**Calculated mean nearest-neighbour distance and formation energy for crystals that contain tin**

We calculate the mean nearest-neighbour distance and formation energy of 11 crystals that contain tin with PBE, using VASP, and collect the results below. We take the mean atomic mass from the formula. It is not a calculation result.

| crystal | structure | mean atomic mass (u) | mean nearest-neighbour distance (Å) | formation energy (eV/atom) |
|---|---|---|---|---|
| AuSn4 | Ccce | 134.36 | 2.91 | -0.08 |
| CoCu2Sn | Cmcm | 76.18 | 2.57 | 0.07 |
| Rb2SnI6 | Fm-3m | 116.78 | 3.19 | -0.99 |
| MgCdSn2S4 | Amm2 | 62.80 | 2.55 | -0.60 |
| GeSnSe2 | P4/mmm | 87.32 | 2.94 | -0.30 |
| Sn3Sb2As | Immm | 112.43 | 2.98 | 0.00 |
| CoCu5Sn6 | P-3m1 | 90.74 | 2.61 | -0.02 |
| CdW6SnSe6 | P-6 | 129.14 | 2.73 | -0.13 |
| Si3Sn2C3 | R3m | 44.71 | 2.02 | 0.39 |
| CaCdSn2 | P4/mmm | 97.48 | 3.31 | -0.36 |
| LiLaSnP2 | Pmmm | 65.30 | 2.70 | -0.76 |

A higher mean atomic mass usually goes with a larger mean nearest-neighbour distance in this set. Compare AuSn4 and CaCdSn2. The mean atomic mass of AuSn4 is higher, 134.36 u against 97.48 u, yet its mean nearest-neighbour distance of 2.91 Å is smaller than the 3.31 Å of CaCdSn2. The mean nearest-neighbour distance ranges from 2.02 Å for Si3Sn2C3 up to 3.31 Å for CaCdSn2.